**Values of ionisation energy and electron affinity in films with (010) faces**

For 9 films with (010) faces, the ionisation energy and electron affinity given below were calculated with PBEsol+U using VASP 6.6.1. A relaxation with PBEsol preceded these calculations and supplied the crystal structures.

```
crystal,crystal structure,film,ionisation energy (eV),electron affinity (eV)
SrFeCuO3(010),Amm2,7.9 Å,4.1,3.48
NbVO4(010),Pmma,3.9 Å,4.4,4.41
Cd2SnO4(010),–,"10 Å, Cd at the surface",6.0,5.26
Zn3SeS2(010),Imm2,11.6 Å,6.0,3.70
Li2TiO3(010),Immm,3.9 Å,6.0,2.30
CdGeSnO4(010),–,"10 Å, Ge at the surface",6.0,4.52
MgCdSnO4(010),–,"10 Å, Mg at the surface",6.5,5.16
ZnCdSnO4(010),–,"10 Å, Zn at the surface",6.8,5.68
HfTiO4(010),P2_1/m,7.7 Å,7.4,3.29
```

Knowing the ionisation energy of one of these crystals gives little indication of its electron affinity. The ionisation energy ranges from 4.1 eV for SrFeCuO3(010) to 7.4 eV for HfTiO4(010).